**Computed elastic constant C44, maximum zone-centre phonon frequency without LO shift and mean nearest-neighbour distance for crystals that contain gallium**

Listed below are 10 crystals that contain gallium together with their elastic constant C44, maximum zone-centre phonon frequency without LO shift and mean nearest-neighbour distance, as calculated with LDA using GPAW 26.7.0.

```
crystal        structure  C44 (GPa)  max. phonon at Γ, no LO shift (cm⁻¹)  mean nearest-neighbour distance (Å)
GaAlP2             P-4m2      63.79                                440.91                               2.3518
Al2GaAs2P          I-4m2      56.98                                420.26                               2.4017
ScAlGaN3            P3m1     143.77                                728.52                               2.0915
GaTlAsP              R3m      30.40                                347.02                               2.4285
Al2GaSbAs2         I-4m2      46.83                                371.05                               2.4854
AlGaAu      half-Heusler      42.33                                239.35                               2.5902
ScGaAsP              R3m       0.23                                340.77                               2.4257
GaCu2BSe4            I-4      54.12                                552.49                               2.1813
GaAlAs2            P-4m2      54.64                                373.72                               2.4382
GaAlAs2             P3m1      33.30                                360.79                               2.4366
```

The highest elastic constant C44 in the table belongs to ScAlGaN3 (143.77 GPa), the lowest to ScGaAsP (0.23 GPa). The table shows a tendency for the maximum zone-centre phonon frequency without LO shift to be higher in crystals whose elastic constant C44 is higher.

Al2GaAs2P and GaCu2BSe4 run against this tendency. Al2GaAs2P has the higher elastic constant C44 of the two (56.98 GPa and 54.12 GPa), while its maximum zone-centre phonon frequency without LO shift is lower (420.26 cm⁻¹ and 552.49 cm⁻¹). A mean elastic constant C44 of 37.06 GPa is found for the 6 crystals that contain arsenic, compared with 76.00 GPa for the rest.